**Calculated formation energy, density and mean nearest-neighbour distance for crystals that contain tin**

For 11 crystals that contain tin, formation energy, density and mean nearest-neighbour distance were calculated with SOGGA11 in VASP, and the table gives the results. The mean atomic mass is not a calculated result but follows from the formula.

| crystal | structure | formation energy (eV/atom) | mean atomic mass (u) | density (g/cm³) | mean nearest-neighbour distance (Å) |
|---|---|---|---|---|---|
| Si2Sn | I4_1/amd | 0.136 | 58.29 | 4.0 | 2.45 |
| Cu2GeSnP4 | I-4 | -0.040 | 55.29 | 4.6 | 2.32 |
| Zn2GeSnAs4 | I-4 | -0.099 | 77.72 | 5.4 | 2.47 |
| ZnSnAs2 | I-42d | -0.130 | 83.48 | 5.4 | 2.51 |
| Cd2SiSnP4 | I-4 | -0.152 | 61.94 | 4.4 | 2.36 |
| Be2GeSnP4 | I-4 | -0.344 | 41.66 | 3.7 | 2.23 |
| Mg2GeSnP4 | I-4 | -0.352 | 45.48 | 3.2 | 2.41 |
| CuAuPd4Sn2 | Pmmm | -0.404 | 115.45 | 11.5 | 2.81 |
| V2SnC | P6_3/mmc | -0.558 | 58.15 | 6.8 | 2.29 |
| Hf3SnS8 | P2 | -1.088 | 75.89 | 5.6 | 2.52 |
| Hf3SnO8 | P2 | -2.740 | 65.18 | 8.7 | 2.06 |

Broadly, mean atomic mass rises with mean nearest-neighbour distance. An exception is Mg2GeSnP4. Its mean nearest-neighbour distance, 2.41 Å, is larger than that of Hf3SnO8, 2.06 Å, but its mean atomic mass, 45.48 u, is lower than the 65.18 u of Hf3SnO8.